For 6 point defects in crystals that contain oxygen, the table reports the gap between filled and empty levels, substitution energy and maximum atomic spin moment. These are calculated values: VASP was used with PBEsol throughout.

```
crystal    crystal structure                      defect  gap between filled and empty levels (eV)  substitution energy (eV)  max. spin moment of an atom (μB)
GaIn3O6                   R3  Zn-doped, cell of 40 atoms                                      0.00                       2.5                               0.1
K2V2MnO7             P-42_1m  Zr-doped, cell of 24 atoms                                      0.13                      -0.7                               4.1
Ti4Bi2O11               C2/m   V-doped, cell of 34 atoms                                      0.32                       2.3                               0.8
NaFeO2              P4_12_12  Mn-doped, cell of 32 atoms                                      0.28                      -0.3                               3.5
KTaO3       cubic perovskite  As-doped, cell of 40 atoms                                      0.00                       8.7                               0.4
Na2CdSiO4             C222_1  Ga-doped, cell of 32 atoms                                      0.00                       5.8                               0.1
```

Looking at the maximum atomic spin moment and the gap between filled and empty levels side by side, the two tend to rise together. Zr-doped K2V2MnO7 and V-doped Ti4Bi2O11 go against this tendency. The maximum atomic spin moment of Zr-doped K2V2MnO7 (4.1 μB) is larger than that of V-doped Ti4Bi2O11 (0.8 μB), yet its gap between filled and empty levels (0.13 eV) is smaller than the gap between filled and empty levels of V-doped Ti4Bi2O11 (0.32 eV). The defects are neutral, and their energies are for atoms exchanged with the pure elements.